The following 17 crystals that contain platinum are listed with their volume per atom and net spin moment per atom, as calculated in VASP 6.6.1 with PBE. Unlike the other values, the mean atomic mass is not computed. It is derived from the formula.

```
crystal         structure  volume per atom (Å³)  mean atomic mass (u)  net moment per atom (μB)
Mn2PdPt            P4/mmm                  15.2                   103                       2.2
Fe4Co3Pt             Cmmm                  12.2                    74                       2.1
Fe3Co2Pt            P-3m1                  12.5                    80                       2.1
Fe3NiPdPt            Amm2                  13.1                    88                       1.7
MnFeNi4Pt2           Pmm2                  12.6                    92                       1.2
FeCoNi3Pt3          P-4m2                  13.0                   110                       1.0
FeNi6Pt             Fm-3m                  11.7                    75                       0.9
MnNi9Pt2             Cmmm                  12.0                    81                       0.8
Mn3Pt3Rh6B5         P-62m                  12.3                    84                       0.8
TaFePt              P-62m                  15.2                   144                       0.7
Ni9PdPt2           P4/mmm                  12.2                    85                       0.6
Mg2MnPt5B2         P4/mbm                  13.9                   110                       0.4
VPtSi        half-Heusler                  16.4                    91                       0.3
Zn2NiPt3             C2/m                  14.2                   129                       0.1
Sc2Cr9Pt2Ir          Cmcm                  14.4                    81                       0.0
LaMnPtGe2          P4/nmm                  19.4                   107                       0.0
Ba3Mn4Pt4            Cmcm                  24.2                   128                       0.0
```

Mean atomic mass and volume per atom tend to rise together: where mean atomic mass is higher, volume per atom is mostly larger. Compare MnFeNi4Pt2 and Sc2Cr9Pt2Ir: mean atomic mass 92 u against 81 u, volume per atom 12.6 Å³ against 14.4 Å³. Here the higher mean atomic mass comes with a volume per atom that is smaller.